**Density and mean nearest-neighbour distance, elemental crystals**

The table lists density and mean nearest-neighbour distance for 18 elemental crystals. All values are calculated with revPBE in Quantum ESPRESSO.

| crystal | density (g/cm³) | mean nearest-neighbour distance (Å) |
|---|---|---|
| Si (diamond) | 2.3 | 2.37 |
| Al (hcp) | 2.7 | 2.83 |
| C (diamond) | 3.5 | 1.55 |
| Ti (fcc) | 4.5 | 2.93 |
| Sn (diamond) | 5.2 | 2.90 |
| Te (P3_121) | 5.8 | 2.89 |
| Ge (Pm-3m) | 5.9 | 2.73 |
| In (R-3m) | 6.6 | 3.35 |
| Fe (fcc) | 8.5 | 2.49 |
| Co (fcc) | 8.8 | 2.50 |
| Bi (R-3m) | 9.1 | 3.12 |
| Mo (bcc) | 10.0 | 2.74 |
| Rh (fcc) | 12.0 | 2.72 |
| Ta (fcc) | 15.8 | 3.00 |
| Ta (bcc) | 16.2 | 2.89 |
| Au (bcc) | 17.9 | 2.88 |
| Pt (fcc) | 20.6 | 2.81 |
| Ir (fcc) | 21.8 | 2.74 |

No clear link between density and mean nearest-neighbour distance appears here. Of all entries, In has the largest mean nearest-neighbour distance and C the smallest mean nearest-neighbour distance, with 3.35 Å and 1.55 Å.